### Point defects in crystals that contain nitrogen: density of states near the Fermi level and maximum atomic spin moment

Values of density of states near the Fermi level and maximum atomic spin moment for 6 point defects in crystals that contain nitrogen are given below. They were calculated with VASP 6.6.1 at the PBE level.

\begin{tabular}{lrrrr}
\hline
crystal & crystal structure & defect & DOS within 0.4 eV of the Fermi level (states/eV per atom) & max. spin moment of an atom (μB) \\
\hline
ZrHfCrN3 & P3m1 & N vacancy (next to 3 Cr and 3 Hf), cell of 35 atoms & 0.317 & 2.146 \\
HfTiCrN3 & Imm2 & Cr vacancy, cell of 29 atoms & 0.319 & 2.358 \\
ZrTiN2 & R-3m & Fe-doped, cell of 28 atoms & 0.391 & 3.045 \\
Ti3Cr2N5 & R-3m & 20\% C & 0.434 & 2.533 \\
CrW2MoN4 & P-3m1 & Mn-doped, cell of 32 atoms & 0.506 & 3.208 \\
Mn6Ga2CN & P4/mmm & 16.7\% Cu & 0.748 & 2.046 \\
\hline
\end{tabular}

Mn6Ga2CN with 16.7% Cu and the N vacancy in ZrHfCrN3 mark the two ends of the density of states near the Fermi level range. The value is 0.748 states/eV per atom for Mn6Ga2CN with 16.7% Cu and 0.317 states/eV per atom for the N vacancy in ZrHfCrN3. No clear link between the density of states near the Fermi level and the maximum atomic spin moment is seen here. The 3 crystals that contain titanium have a mean density of states near the Fermi level of 0.381 states/eV per atom. The others have a mean of 0.524 states/eV per atom.